Calculated density of states near the Fermi level and substitution energy of point defects in crystals that contain antimony

This table covers 6 point defects in crystals that contain antimony. The columns give density of states near the Fermi level and substitution energy, calculated with r2SCAN+rVV10 in VASP 6.6.1.

```
crystal      crystal structure                      defect  DOS within 0.4 eV of the Fermi level (states/eV per atom)  substitution energy (eV)
Ge2Sb2Te5                P-3m1   W-doped, cell of 36 atoms                                                        0.4                     2.538
InGe2SbTe5                P3m1  Bi-doped, cell of 36 atoms                                                        0.3                     0.653
AlAgSb2Te5                P3m1  Zn-doped, cell of 36 atoms                                                        0.2                     0.139
Ge2SnSb2Te6                R3m  Ga-doped, cell of 33 atoms                                                        0.2                    -0.402
ScGeSbTe4                  R3m  Hg-doped, cell of 28 atoms                                                        0.1                    -0.152
Ge3Sb2Se6                  R3m  Si-doped, cell of 33 atoms                                                        0.1                     0.108
```

Sorted by density of states near the Fermi level, the crystals show a mostly rising substitution energy. A crystal with a higher density of states near the Fermi level usually has a higher substitution energy. Ga-doped Ge2SnSb2Te6 and Si-doped Ge3Sb2Se6 break the trend. The density of states near the Fermi level is higher for Ga-doped Ge2SnSb2Te6 (0.2 states/eV per atom) than for Si-doped Ge3Sb2Se6 (0.1 states/eV per atom). The substitution energy is lower for Ga-doped Ge2SnSb2Te6 (-0.402 eV) than for Si-doped Ge3Sb2Se6 (0.108 eV).

The defects are neutral. Their energies are for atoms exchanged with the pure elements.